**Films with (110) faces that contain selenium: calculated band gap and electron affinity**

For 7 films with (110) faces that contain selenium, we calculated the band gap and electron affinity using LDA as implemented in GPAW, and the results are collected here. The crystal structures were relaxed beforehand with r2SCAN.

| crystal | crystal structure | film | band gap (eV) | electron affinity (eV) |
|---|---|---|---|---|
| Pb2SeS(110) | P4/mmm | 12.0 Å | 1.06 | 3.67 |
| MgSe(110) | zinc blende | 16.8 Å | 2.54 | 3.86 |
| Pb2TeSe(110) | P4mm | 12.7 Å | 0.74 | 4.09 |
| ZnSe(110) | zinc blende | 10.0 Å | 1.63 | 4.24 |
| InCuSe2(110) | I-42d | 8.1 Å | 0.61 | 4.67 |
| SnSeS(110) | Imma | 5.3 Å | 0.79 | 4.80 |
| HgSe(110) | zinc blende | 10.9 Å | 0.26 | 5.23 |

HgSe(110) shows the largest electron affinity in the table, at 5.23 eV, while Pb2SeS(110) shows the smallest, at 3.67 eV. The electron affinity and the band gap broadly move in opposite directions: where the electron affinity is larger, the band gap is mostly smaller. MgSe(110) and Pb2SeS(110) go against this trend: MgSe(110) has the larger electron affinity of the two (3.86 eV against 3.67 eV), yet its band gap is larger (2.54 eV against 1.06 eV).